Using SIESTA with LDA, we calculated the bulk modulus, elastic constant C11 and elastic constant C33 of 8 crystals that contain fluorine. The results are tabulated here.

| crystal | structure | bulk modulus (GPa) | C11 (GPa) | C33 (GPa) |
|---|---|---|---|---|
| BaAlS2F | P4/mmm | 85.4 | 160 | 141.6 |
| SrAlS2F | P4/mmm | 92.1 | 171 | 181.2 |
| AlPbS2F | P4/mmm | 98.3 | 179 | 207.5 |
| AlSnS2F | P4/mmm | 98.6 | 185 | 220.6 |
| AlCdS2F | P4/mmm | 107.2 | 186 | 256.4 |
| MgCd2F6 | P-3m1 | 125.5 | 160 | 169.2 |
| Cd2HgF6 | P-3m1 | 132.3 | 172 | 170.4 |
| ZnCd2F6 | P-3m1 | 134.2 | 165 | 170.6 |

Crystals that contain sulfur (5 in total) have a mean elastic constant C11 of 176 GPa, against 166 GPa for the others. Where the elastic constant C11 is higher, the elastic constant C33 is usually higher too. For Cd2HgF6 and SrAlS2F, the trend is reversed: 172 GPa against 171 GPa in elastic constant C11, but 170.4 GPa against 181.2 GPa in elastic constant C33, so the elastic constant C33 of Cd2HgF6 is lower.